# Maximum zone-centre phonon frequencies without LO shift calculated for crystals that contain arsenic

The table summarizes the maximum zone-centre phonon frequencies without LO shift computed for 15 crystals that contain arsenic, using the PBE+D4 method as implemented in CP2K. The mean atomic mass column is determined by the formula of each crystal, not by the calculations.

```
crystal             mean atomic mass (u)  max. phonon at Γ, no LO shift (cm⁻¹)
AlBAsN (P-6m2)                     31.68                                957.46
AlBBiAs (P3m1)                     80.42                                588.72
AlBSbAs (P3m1)                     58.62                                587.83
AlIn2AsN2 (P3m1)                   59.93                                581.14
GaIn2As2N (I-4m2)                  77.20                                407.85
AlGa2As2P (I-4m2)                  57.87                                394.81
Li2AuAs (Heusler)                  71.44                                372.80
Al3SbAs2 (I-4m2)                   58.76                                372.10
AlGa2As3 (P3m1)                    65.20                                371.90
In3SbAsP (Cm)                      95.35                                304.41
In2AsP (P3m1)                      83.88                                303.18
GaIn2SbAs2 (I-4m2)                 95.16                                236.77
InAs (zinc blende)                 94.87                                209.54
In2SbAs (P3m1)                    106.58                                204.34
In2SbAs (P-4m2)                   106.58                                199.50
```

As a general tendency, crystals whose maximum zone-centre phonon frequency without LO shift is higher have a lower mean atomic mass. An exception is provided by AlBBiAs and Al3SbAs2: AlBBiAs has the higher maximum zone-centre phonon frequency without LO shift (588.72 cm⁻¹ against 372.10 cm⁻¹), yet its mean atomic mass is higher (80.42 u against 58.76 u).

With 957.46 cm⁻¹, the maximum zone-centre phonon frequency without LO shift of AlBAsN is the highest in the set. The lowest maximum zone-centre phonon frequency without LO shift, 199.50 cm⁻¹, is calculated for In2SbAs (P-4m2). Averaged over the 3 crystals that contain boron, the maximum zone-centre phonon frequency without LO shift amounts to 711.34 cm⁻¹. The average over the rest of the table is 329.86 cm⁻¹. Whether all of these crystals can be synthesised is not established by calculations of this kind, and some are known only in theory.